Films with (100) faces, calculated minimum direct gap, surface energy and electron affinity

The table lists minimum direct gap, surface energy and electron affinity for 12 films with (100) faces, calculated with PBE in SIESTA.

```
crystal         crystal structure    film  minimum direct gap (eV)  surface energy (J/m²)  electron affinity (eV)
MgCd4Te5(100)                Imm2   4.7 Å                     2.34                    0.2                   3.186
Ga3In2As5(100)               Imm2   6.3 Å                     0.65                    0.6                   4.392
Cd4HgS5(100)                I-4m2   8.4 Å                     1.58                    0.4                   4.241
HfO2(100)                P4_2/nmc   8.9 Å                     3.35                    1.5                   1.755
YScO3(100)                   Pnma   5.7 Å                     3.30                    1.3                   2.122
WO3(100)                   P4/ncc   8.0 Å                     1.80                    0.8                   6.574
KLaPdO3(100)                 C2/m   6.5 Å                     0.56                    0.6                   2.334
ZrO2(100)                P4_2/nmc   9.1 Å                     2.97                    1.4                   2.080
GeSe2(100)                   Fdd2   9.8 Å                     1.16                    0.3                   4.090
LiBeAs(100)                P4/nmm   7.5 Å                     1.73                    0.8                   2.784
La4S3N2(100)                 Pnnm  13.6 Å                     1.13                    1.1                   2.002
Y2ScInN4(100)               I-4m2   7.2 Å                     1.08                    1.0                   2.385
```

The surface energy and the electron affinity tend to move in opposite directions: a higher surface energy mostly comes with a smaller electron affinity. Compare WO3(100) and MgCd4Te5(100): the surface energy is higher for WO3(100) (0.8 J/m², against 0.2 J/m²), but the electron affinity is larger (6.574 eV, against 3.186 eV). The tendency also fails for Ga3In2As5(100) and GeSe2(100). With 0.6 J/m² against 0.3 J/m², Ga3In2As5(100) has the higher surface energy, while its electron affinity is larger: 4.392 eV against 4.090 eV.